Band gap, elastic constant C12 and shear modulus computed for a set of crystals of space group P-6m2 that contain sulfur

This table collects calculated band gap, elastic constant C12 and shear modulus for 7 crystals of space group P-6m2 that contain sulfur, obtained with rVV10 in VASP.

| crystal | band gap (eV) | C12 (GPa) | shear modulus (GPa) |
|---|---|---|---|
| ZrWTe2S2 | 0.000 | 70 | 11 |
| NbWS4 | 0.000 | 59 | 30 |
| WMo3S8 | 0.827 | 55 | 37 |
| WMoS4 | 0.854 | 54 | 38 |
| TaSbS4 | 0.000 | 47 | 18 |
| WMoSe2S2 | 0.780 | 47 | 35 |
| NbSbS4 | 0.000 | 45 | 16 |

Of all entries, ZrWTe2S2 has the highest elastic constant C12 (70 GPa) and NbSbS4 the lowest elastic constant C12 (45 GPa). Within this table, the shear modulus cannot be read from the elastic constant C12.